Minimum direct gaps across crystals that contain sulfur

We calculate the minimum direct gaps of 8 crystals that contain sulfur with GLLB-SC, running GPAW, and collect the results in this table. The calculations start from structures already relaxed with r2SCAN. The mean atomic mass does not come from the calculations. It follows directly from the formula.

| crystal | structure | mean atomic mass (u) | minimum direct gap (eV) |
|---|---|---|---|
| Ca2MgS3 | P-3m1 | 33 | 5.5 |
| MgCd5S6 | P31m | 65 | 2.9 |
| Pb2SeS | R-3m | 131 | 1.1 |
| GaCuS2 | I-42d | 49 | 2.2 |
| BeHg2S3 | Imm2 | 84 | 1.5 |
| BaAg2SnS4 | I222 | 75 | 2.0 |
| Sr2SeS | P4/mmm | 72 | 4.7 |
| Mg5HgS6 | P3m1 | 43 | 2.7 |

As a rule, though not without exceptions, the minimum direct gap is smaller where the mean atomic mass is higher. Compare Sr2SeS with GaCuS2: Sr2SeS has a higher mean atomic mass (72 u against 49 u), and still its minimum direct gap is larger (4.7 eV against 2.2 eV). The 3 crystals that contain magnesium have a mean minimum direct gap of 3.7 eV. The others average 2.3 eV.